For 9 crystals of space group Pmmm, the maximum atomic spin moments were calculated with HSE06 using the unnamed plane-wave code, and the results are collected in the following table. Structural relaxation had been carried out with PBEsol before the properties were calculated. Unlike the other columns, the mean atomic mass does not come from the calculations. It is fixed by the formula of each crystal.

| crystal | mean atomic mass (u) | max. spin moment of an atom (μB) |
|---|---|---|
| Ti2NbVO8 | 31 | 1.25 |
| HfNbVMoO8 | 46 | 1.49 |
| HfNbVWO8 | 53 | 1.52 |
| Cd2Co3Ni3N2 | 61 | 1.66 |
| Sr2MnGaO5F | 40 | 2.53 |
| MnAlNiRh | 61 | 4.06 |
| MnZnNiRh | 70 | 4.13 |
| MnGaNiRh | 72 | 4.15 |
| MnInNiRh | 83 | 4.28 |

At 4.28 μB, the maximum atomic spin moment of MnInNiRh is largest among these crystals, and at 1.25 μB, that of Ti2NbVO8 is smallest. The maximum atomic spin moment and the mean atomic mass broadly rise together. Where the maximum atomic spin moment is larger, the mean atomic mass is usually higher too.

The trend does not hold for every pair. For Sr2MnGaO5F the maximum atomic spin moment is 2.53 μB, larger than the 1.52 μB of HfNbVWO8, but the mean atomic mass of Sr2MnGaO5F is 40 u, which is lower than the 53 u found for HfNbVWO8. A steady rise of the maximum atomic spin moment is seen in MnAlNiRh 4.06 μB, MnGaNiRh 4.15 μB, MnInNiRh 4.28 μB, a series whose members differ only in one element taken from successive rows of the same group. The 4 crystals that contain rhodium have a mean maximum atomic spin moment of 4.16 μB, while the mean for the remaining crystals is 1.69 μB.